This memo covers 10 crystals of space group Pmmm that contain nickel. Their lattice parameter a, density and density of states near the Fermi level were calculated with GPAW 26.7.0 using PBEsol, and the results are tabulated below.

| crystal | a (Å) | density (g/cm³) | DOS within 0.2 eV of the Fermi level (states/eV per atom) |
|---|---|---|---|
| Al4NiCu2Pt | 3.02 | 7.778 | 0.247 |
| CoNiSiGe | 2.81 | 7.898 | 0.583 |
| TiAlCoNi | 2.84 | 6.543 | 0.787 |
| NbAlCoNi | 2.77 | 7.650 | 0.779 |
| ZrNbNi2Si4 | 3.62 | 6.176 | 0.879 |
| MnFeNiPt | 3.63 | 12.460 | 1.145 |
| Mn2CoNi | 2.46 | 8.879 | 1.352 |
| Al4CoNi2Cu | 2.86 | 6.049 | 0.461 |
| TiAl4CoNi2 | 2.90 | 5.403 | 0.670 |
| Al2GaInNi4 | 2.90 | 7.792 | 0.432 |

Comparing density of states near the Fermi level with lattice parameter a across the table shows no obvious pattern. For the 6 entries that contain cobalt, the mean lattice parameter a is 2.77 Å. The remaining entries have a mean of 3.29 Å.